**Crystals of space group P4/mbm: mean nearest-neighbour distance, formation energy and density**

This update covers 13 crystals of space group P4/mbm, with the mean nearest-neighbour distance, formation energy and density of each calculated with r2SCAN in VASP 6.6.1.

\begin{tabular}{lrrr}
\hline
crystal & mean nearest-neighbour distance (Å) & formation energy (eV/atom) & density (g/cm³) \\
\hline
KSrCl3 & 2.9435 & -2.54 & 2.34 \\
Cs3PtF5 & 2.4438 & -2.45 & 5.52 \\
Tl3GeF7 & 2.1781 & -2.35 & 7.25 \\
CrOsO6 & 1.8292 & -1.14 & 5.91 \\
Lu2Pd2Sn & 2.8260 & -0.95 & 10.84 \\
Lu2Pd2Pb & 2.8548 & -0.87 & 11.95 \\
Hf3Ge2 & 2.6979 & -0.76 & 12.12 \\
LiY2Si2 & 2.7016 & -0.73 & 3.72 \\
YB4 & 1.9035 & -0.67 & 4.33 \\
LaB4 & 1.9775 & -0.63 & 5.39 \\
RbAsTe2 & 3.0137 & -0.31 & 4.80 \\
Rb3SiH7 & 2.0640 & -0.25 & 2.78 \\
Al2Mo3 & 2.5305 & -0.01 & 7.47 \\
\hline
\end{tabular}

The formation energy ranges from −2.54 eV/atom for KSrCl3 up to −0.01 eV/atom for Al2Mo3. Put side by side, the formation energy and mean nearest-neighbour distance values show no clear pattern.